**Oxygen vacancies: calculated gap between filled and empty levels, maximum shift of a host atom and outward shift of the neighbours**

For 6 oxygen vacancies, the gap between filled and empty levels, maximum shift of a host atom and outward shift of the neighbours were calculated with PBEsol, using VASP 6.6.1. The results are given in the following table.

```
crystal    crystal structure                                                               defect  gap between filled and empty levels (eV)  max. shift of a host atom (Å)  mean outward shift of neighbours (Å)
Li2SiO3               Cmc2_1                            O vacancy (2-fold site), cell of 35 atoms                                       4.6                           0.27                                  −0.2
Ba2TiPbO6              Fm-3m                                          O vacancy, cell of 29 atoms                                       0.9                           0.44                                  −0.1
AlGa3O6                   Cm                            O vacancy (site 2 of 6), cell of 29 atoms                                       2.8                           0.25                                  −0.1
MgZnO2                  R-3m  O vacancy, −3% biaxial strain in the (0001) plane, cell of 27 atoms                                       2.7                           0.23                                  −0.1
Ga3InO6                   Cm                            O vacancy (site 4 of 6), cell of 29 atoms                                       1.8                           0.25                                  −0.1
MgO                rock salt                                          O vacancy, cell of 53 atoms                                       2.5                           0.01                                   0.0
```

On the whole, the outward shift of the neighbours decreased as the maximum shift of a host atom increased, so that crystals with a larger maximum shift of a host atom mostly had a smaller outward shift of the neighbours. A comparison of the O vacancy in Ba2TiPbO6 and the O vacancy in Li2SiO3 gave a contrary result: the O vacancy in Ba2TiPbO6 had a larger maximum shift of a host atom (0.44 Å, against 0.27 Å for the O vacancy in Li2SiO3), but its outward shift of the neighbours was larger (−0.1 Å, against −0.2 Å). The largest maximum shift of a host atom in the table was found for the O vacancy in Ba2TiPbO6 (0.44 Å), the smallest for the O vacancy in MgO (0.01 Å).